Each of the 11 crystals of space group P-6m2 that contain phosphorus in the table was calculated with rev-vdW-DF2 in Quantum ESPRESSO, and the columns give the lattice parameter a and minimum direct gap that came out.

```
crystal   a (Å)  minimum direct gap (eV)
B6PN5      2.66                    0.421
B4PN3      2.73                    0.216
B3PN2      2.80                    0.187
GaB5P3N3   3.04                    0.636
AlB3P2N2   3.06                    0.669
GaB3P2N2   3.09                    0.696
AlB3PN3    3.10                    0.376
BP         3.21                    0.797
Al4PN3     3.39                    1.392
AlBP2      3.65                    0.959
GaP        3.92                    0.738
```

Crystals with a larger lattice parameter a tend to have a larger minimum direct gap as well, though this is not a strict rule. An example that breaks the trend is B3PN2, which has a larger lattice parameter a than B6PN5 (2.80 Å and 2.66 Å) but a minimum direct gap that is smaller (0.187 eV and 0.421 eV). A further exception is AlB3PN3 compared with GaB5P3N3: AlB3PN3 has the larger lattice parameter a (3.10 Å against 3.04 Å), yet its minimum direct gap is smaller (0.376 eV against 0.636 eV). The largest lattice parameter a belongs to GaP (3.92 Å), the smallest lattice parameter a to B6PN5 (2.66 Å). The 8 crystals that contain nitrogen have a mean lattice parameter a of 2.98 Å, the others one of 3.59 Å.